The table lists the elastic constant C11, minimum optical phonon frequency and elastic constant C12 of 12 crystals that contain silver, calculated with PBEsol in VASP 6.6.1.

```
crystal      structure  C11 (GPa)  min. optical phonon at Γ (cm⁻¹)  C12 (GPa)
Cu2AgGe        Heusler        125                            127.0      125.0
Ag3Au       Cu3Au type        159                            104.2      119.5
Zr2NiAg         P4/mmm        141                            100.1      107.0
Al2CuAg            R3m        151                             82.0       87.3
CdAg2S2          P-3m1         92                             74.2       86.1
Al2CuAgO4        P-6m2        303                             62.5       82.0
KAgMo2C2         P-6m2        187                             60.3       77.4
AgSn          I4_1/amd         98                             53.1       74.7
AlAgS2           I-42d         96                             34.8       66.2
AgIO4           I4_1/a         92                             59.0       51.5
Ca3Ag3BiP2         P-6        114                             62.6       42.4
Zn2AlAgTe4       I-42m         68                             41.8       40.9
```

A higher minimum optical phonon frequency tends to go with a higher elastic constant C12. One exception is Ca3Ag3BiP2 compared with AgSn: a higher minimum optical phonon frequency (62.6 cm⁻¹ against 53.1 cm⁻¹), but a lower elastic constant C12 (42.4 GPa against 74.7 GPa).

Mean minimum optical phonon frequency: 90.5 cm⁻¹ for the 3 crystals that contain copper, 65.6 cm⁻¹ for the others. Al2CuAgO4 and Ca3Ag3BiP2 have nearly the same minimum optical phonon frequency (62.5 cm⁻¹ and 62.6 cm⁻¹) but clearly different elastic constant C12: 82.0 GPa against 42.4 GPa. The minimum optical phonon frequency ranges from 34.8 cm⁻¹ for AlAgS2 to 127.0 cm⁻¹ for Cu2AgGe.

Calculations of this kind do not show whether all of these crystals can be made, and some exist only on paper.